The table below lists lattice parameter a and density for 12 crystals of space group R-3c that contain oxygen, calculated with r2SCAN in GPAW. The mean atomic masses were worked out from the formulas alone.

```
crystal,a (Å),mean atomic mass (u),density (g/cm³)
MgCO3,4.6412,16.86,3.01
MgGeO3,5.1348,28.99,4.40
AgNO3,5.1654,33.97,4.30
LaVO3,5.5803,47.57,6.54
ZnGeO3,5.1638,37.20,5.58
AlBiO3,5.3742,56.79,8.71
LiNbO3,5.1961,29.57,4.62
TeO3,4.9164,43.90,6.43
LiTaO3,5.2017,47.18,7.34
TiBiO3,5.7374,60.97,8.37
MgSiO3,5.0008,20.08,3.16
NaNO3,5.0811,17.00,2.30
```

The largest lattice parameter a in the table belongs to TiBiO3 (5.7374 Å), the smallest to MgCO3 (4.6412 Å). Broadly, a higher mean atomic mass comes with a larger lattice parameter a in this table, although the pattern is not strict. The tendency does not hold for TeO3 and MgGeO3. Although TeO3 has the higher mean atomic mass, 43.90 u compared with 28.99 u, its lattice parameter a of 4.9164 Å is smaller than the 5.1348 Å of MgGeO3. Down the group the lattice parameter a increases step by step: MgCO3 4.6412 Å, MgSiO3 5.0008 Å, MgGeO3 5.1348 Å. Among the 3 crystals that contain magnesium, the mean lattice parameter a is 4.9256 Å, compared with 5.2685 Å for the remaining ones.